The table lists the formation energy and band gap of 9 crystals of space group Imm2 that contain iodine, calculated with PBEsol in GPAW 26.7.0. The column for mean atomic mass followed from the composition alone and did not depend on the calculations.

```
crystal      mean atomic mass (u)  formation energy (eV/atom)  band gap (eV)
CsKAgBiI5Br                 120.3                      -1.033          0.639
NbBiAs2I2                   117.6                      -0.214          0.000
Cs2SnI4Br2                  116.9                      -1.236          0.211
CsRbSnI5F                   110.1                      -1.362          0.496
NbSbAs2I2                   103.1                      -0.204          0.000
TaCu3As2I2                   96.9                       0.099          0.000
CsRbSnIBr5                   95.9                      -1.350          0.773
NbAs2PI2                     87.9                      -0.156          0.000
Ag5IBrCl3                    85.3                      -0.380          0.518
```

For the 4 crystals that contain arsenic, the mean band gap came to 0.000 eV. For the remaining crystals it came to 0.527 eV. Crystals with a higher formation energy mostly showed a smaller band gap. One deviation concerned CsKAgBiI5Br and CsRbSnI5F. Although CsKAgBiI5Br had the higher formation energy, with -1.033 eV/atom against -1.362 eV/atom, its band gap (0.639 eV) was larger than that of CsRbSnI5F (0.496 eV). Ag5IBrCl3 and Cs2SnI4Br2 also departed from the trend. Although the formation energy of Ag5IBrCl3 (-0.380 eV/atom) was higher than that of Cs2SnI4Br2 (-1.236 eV/atom), the band gap of Ag5IBrCl3 was larger, at 0.518 eV compared with 0.211 eV.